### Table of maximum gap near the Fermi level and maximum shift of a host atom for a set of point defects in crystals that contain aluminium

Calculations with PBE in the unnamed plane-wave code have now been completed for 20 point defects in crystals that contain aluminium, and the table presents the resulting maximum gap near the Fermi level and maximum shift of a host atom.

```
crystal        crystal structure                                                                       defect  max. gap near the Fermi level (eV)  max. shift of a host atom (Å)
ScAl3O6                       R3                            Sc-on-Al antisite (site 1 of 3), cell of 40 atoms                                4.86                           0.15
Al2O3                       Pbcn                                    O vacancy (site 2 of 2), cell of 39 atoms                                3.33                           0.16
Al2GaInO6                     R3                            In-on-Al antisite (site 1 of 2), cell of 40 atoms                                2.85                           0.23
TaNbAl2N4O2                   P1                                   Al vacancy (site 1 of 2), cell of 29 atoms                                2.47                           0.32
AlGa3O6                       Cm                                    O vacancy (site 3 of 6), cell of 39 atoms                                1.96                           0.31
AlGa5N6                       Cm                                    N vacancy (site 2 of 6), cell of 23 atoms                                1.82                           0.06
Y2Al2GaInN6                   P1                                    N vacancy (site 1 of 6), cell of 35 atoms                                1.76                           0.42
Al3Ga2InTe6                    –                                          Ga vacancy, sheet, cell of 35 atoms                                1.68                           2.42
AlGa4P5                     Imm2                                   Ga vacancy (site 2 of 2), cell of 29 atoms                                1.45                           0.16
Sc4AlInN6                   C2/m                                   Sc vacancy (site 2 of 2), cell of 23 atoms                                1.33                           0.18
InAlN2                      P3m1  Li interstitial, +1.5% biaxial strain in the (0001) plane, cell of 37 atoms                                0.91                           0.10
AlGa5In2N8                    Pm                                            Ga interstitial, cell of 33 atoms                                0.89                           0.87
AlGa3P4                     Amm2                                            Al interstitial, cell of 33 atoms                                0.86                           2.31
AlB2P3                    Cmc2_1                                                  B vacancy, cell of 71 atoms                                0.80                           0.11
AlGa2As3                   I-4m2                                          Al-on-Ga antisite, cell of 54 atoms                                0.69                           0.01
Al2In2As3P                  Fmm2                                   As vacancy (site 2 of 2), cell of 39 atoms                                0.65                           0.63
AlGa3In2N6                  P3m1                            Al-on-In antisite (site 2 of 2), cell of 36 atoms                                0.61                           0.24
Sc8Al2GaInN12                P-1                                    N vacancy (site 6 of 6), cell of 23 atoms                                0.35                           0.07
Sc3Al2InN6                  P4mm                                          Al-on-In antisite, cell of 48 atoms                                0.33                           0.14
Al3In2Sb5                    R3m                            In-on-Al antisite (site 1 of 3), cell of 30 atoms                                0.32                           0.15
```

At the upper end of the range, the Ga vacancy in Al3Ga2InTe6 reaches a maximum shift of a host atom of 2.42 Å. At the lower end stands the Al-on-Ga antisite in AlGa2As3, with 0.01 Å. The data do not show any evident connection between the maximum shift of a host atom and the maximum gap near the Fermi level.